### The formation energy, Poisson's ratio, shear modulus and transverse speed of sound of crystals of space group Pm that contain nitrogen from calculation

The calculations used PET-OMat-S as implemented in UPET. They were carried out for 11 crystals of space group Pm that contain nitrogen. The table gives the resulting formation energy, Poisson's ratio, shear modulus and transverse speed of sound.

```
crystal       formation energy (eV/atom)  Poisson's ratio  shear modulus (GPa)  transverse speed of sound (km/s)
AlGaSbN                          -0.2224           0.3276                   31                              2.44
CrW3CN3                          -0.3281           0.2966                  159                              3.41
HfSi2GeSn2N8                     -0.4898           0.3570                   50                              2.99
AlInB2N4                         -0.6138           0.3082                   77                              4.22
Ta2WCN2                          -0.6217           0.2786                  161                              3.38
Ta5Nb3C2N2                       -0.7175           0.3121                  100                              2.85
Hf3W3Mo2N8                       -0.8733           0.2497                  191                              3.78
ZrHfN                            -1.3050           0.2627                  103                              3.22
HfTiCN                           -1.3727           0.2312                  160                              4.12
Zr3Hf3C2N4                       -1.5727           0.2379                  150                              3.85
ZrHf3Ti2N6                       -1.7858           0.2638                  139                              3.73
```

The highest transverse speed of sound in the table belongs to AlInB2N4, with 4.22 km/s. The lowest belongs to AlGaSbN, with 2.44 km/s. Crystals with a higher Poisson's ratio mostly have a lower transverse speed of sound. AlInB2N4 and ZrHfN go against this tendency. AlInB2N4 has the higher Poisson's ratio, 0.3082 against 0.2627. Yet its transverse speed of sound is higher, 4.22 km/s against 3.22 km/s. Compare AlInB2N4 with Ta5Nb3C2N2. Their Poisson's ratios nearly match, 0.3082 against 0.3121. Their transverse speeds of sound, 4.22 km/s and 2.85 km/s, are clearly apart. These calculations do not show whether every crystal here can be made. Some of them exist only on paper.